This table holds 12 crystals of three elements. Each row gives the Poisson's ratio and shear modulus, calculated with MACE-MPA-0+D3(BJ) in MACE.

| crystal | structure | Poisson's ratio | shear modulus (GPa) |
|---|---|---|---|
| As4S3O3 | C2 | 0.3099 | 9.50 |
| ZnHgSe2 | P6_3mc | 0.3711 | 15.00 |
| CSO | R3m | 0.3356 | 2.93 |
| RbKS3 | Cmc2_1 | 0.2852 | 9.96 |
| CaMg2I6 | C2/m | 0.2651 | 8.98 |
| Mg2Zn5O7 | R3m | 0.3585 | 42.02 |
| LaAlTe3 | P3m1 | 0.2836 | 10.56 |
| Bi4As2Se3 | P-3m1 | 0.3239 | 16.98 |
| Cd4HgSe5 | P6_3mc | 0.3826 | 11.21 |
| GaAlSb2 | Pmn2_1 | 0.3057 | 25.97 |
| LaInTe3 | P3m1 | 0.3937 | 7.62 |
| Ga4Te3S | Cm | 0.2409 | 19.28 |

The shear modulus of Mg2Zn5O7 is 42.02 GPa. This is the highest value here. The lowest value belongs to CSO, at 2.93 GPa. We find no clear link between the shear modulus and the Poisson's ratio in these crystals.